Results for point defects in crystals that contain hafnium: density of states near the Fermi level and distance to the site's neighbours

For 10 point defects in crystals that contain hafnium, the density of states near the Fermi level and distance to the site's neighbours were calculated with PBEsol using the unnamed plane-wave code, and the results are given below.

```
crystal    crystal structure                      defect  DOS within 0.4 eV of the Fermi level (states/eV per atom)  mean distance to neighbours (Å)
Hf2TiNbC4               C2/m   N-doped, cell of 32 atoms                                                      0.249                            2.253
Hf2Ta3C5                R-3m                       20% N                                                      0.273                            2.268
HfNbC2                P4/mmm  Zr-doped, cell of 32 atoms                                                      0.281                            2.276
ZrHfTiN3                Imm2   O-doped, cell of 30 atoms                                                      0.385                            2.312
HfTa4C5                 R-3m   O-doped, cell of 40 atoms                                                      0.284                            2.327
HfTi4N4                 I4/m  Bi-doped, cell of 36 atoms                                                      0.460                            2.398
Hf2CO                   R-3m                       25% S                                                      0.333                            2.433
Zr5HfN6                 C2/m                     16.7% F                                                      0.373                            2.441
HfCo2Sn              Heusler  Pd-doped, cell of 32 atoms                                                      0.588                            2.728
HfTiSi2               Pmn2_1                      25% Zr                                                      0.349                            2.736
```

The calculated density of states near the Fermi level was highest for Pd-doped HfCo2Sn (0.588 states/eV per atom) and lowest for N-doped Hf2TiNbC4 (0.249 states/eV per atom). Crystals with a larger distance to the site's neighbours mostly had a higher density of states near the Fermi level as well. Hf2CO with 25% S was an exception when compared with O-doped ZrHfTiN3. Its distance to the site's neighbours was larger, 2.433 Å against 2.312 Å, and yet its density of states near the Fermi level was lower, 0.333 states/eV per atom against 0.385 states/eV per atom. HfTiSi2 with 25% Zr also departed from the tendency when compared with Bi-doped HfTi4N4. Its distance to the site's neighbours was larger (2.736 Å against 2.398 Å), but its density of states near the Fermi level was lower (0.349 states/eV per atom against 0.460 states/eV per atom).